# Calculated effective electron mass, effective hole mass and band gap of crystals that contain gallium

The table below lists the effective electron mass, effective hole mass and band gap of 12 crystals that contain gallium, all calculated with r2SCAN+D3(BJ) in GPAW 26.7.0. The crystal structures had been relaxed with r2SCAN before these calculations.

| crystal | structure | electron mass (mₑ) | hole mass (mₑ) | band gap (eV) |
|---|---|---|---|---|
| Ga3InCd2S8 | C2 | 0.241 | 0.622 | 1.52 |
| Ga2BN3 | R3 | 0.326 | 0.604 | 3.13 |
| AlGaIn2P4 | Cm | 0.145 | 0.241 | 1.67 |
| AlGa5N6 | R3 | 0.212 | 0.497 | 2.87 |
| Ga5As3P2 | Imm2 | 0.086 | 0.200 | 1.52 |
| AlGaIn2Sb4 | Cm | 0.033 | 0.071 | 0.38 |
| GaIn3Cd2S8 | C2 | 0.224 | 0.561 | 1.38 |
| Al2Ga4As3P3 | P3m1 | 0.151 | 0.262 | 1.28 |
| AlGaIn2N4 | Cm | 0.138 | 0.325 | 1.13 |
| Ga2CdS4 | Ama2 | 0.247 | 0.609 | 1.41 |
| AlGa2In3P6 | Cm | 0.142 | 0.235 | 1.41 |
| AlGaIn2As4 | Cm | 0.052 | 0.117 | 0.71 |

- Ga2BN3 has the largest effective electron mass in the table, at 0.326 mₑ, and AlGaIn2Sb4 has the smallest effective electron mass, at 0.033 mₑ.
- On the whole, the effective hole mass rises with the effective electron mass.
- Compare Ga2BN3 and Ga3InCd2S8. Ga2BN3 has the larger effective electron mass, 0.326 mₑ against 0.241 mₑ, yet the effective hole mass of Ga2BN3, at 0.604 mₑ, is smaller than the 0.622 mₑ of Ga3InCd2S8.
- AlGaIn2P4 and AlGaIn2N4 form a further exception. At 0.145 mₑ, AlGaIn2P4 has a larger effective electron mass than AlGaIn2N4, which reaches 0.138 mₑ. Its effective hole mass, however, is smaller than that of AlGaIn2N4, with 0.241 mₑ against 0.325 mₑ.
- Down the group, the effective electron mass shows no steady trend: AlGaIn2N4 0.138 mₑ, AlGaIn2P4 0.145 mₑ, AlGaIn2As4 0.052 mₑ, AlGaIn2Sb4 0.033 mₑ.
- The mean effective electron mass is 0.125 mₑ among the 7 entries that contain aluminium and 0.225 mₑ among those that do not.